In the table below, 11 crystals that contain antimony are listed together with their volume per atom and formation energy, which were calculated with rVV10 using the unnamed code.

```
crystal        structure  volume per atom (Å³)  formation energy (eV/atom)
Sn2Sb2O5           P-3m1                  16.6                      -1.025
ScGeSnSbSe3S2       P3m1                  25.1                      -0.718
In3GeSbS7           P3m1                  23.3                      -0.548
InGe2SbSe5          P3m1                  25.7                      -0.319
AlGaSbP              R3m                  25.7                      -0.242
GeSn2Sb6Te9S3         Cm                  31.7                      -0.214
Ga2SbI              P3m1                  35.6                      -0.202
GaSn2SbTe5          P3m1                  32.3                      -0.199
Ge2SnSb6Te9S3         Cm                  31.2                      -0.199
InGe2SbTe5          P3m1                  31.5                      -0.138
GaAuSb2Te5         P-3m1                  30.3                      -0.103
```

- For most entries, a higher formation energy is accompanied by a larger volume per atom.
- This does not hold for GaAuSb2Te5 and Ga2SbI. The formation energy of GaAuSb2Te5 is higher (-0.103 eV/atom against -0.202 eV/atom), but its volume per atom is smaller (30.3 Å³ against 35.6 Å³).
- The highest formation energy in the table is found for GaAuSb2Te5 (-0.103 eV/atom), the lowest for Sn2Sb2O5 (-1.025 eV/atom).

It cannot be concluded from these calculations that all of the crystals listed can be made, since some exist only on paper.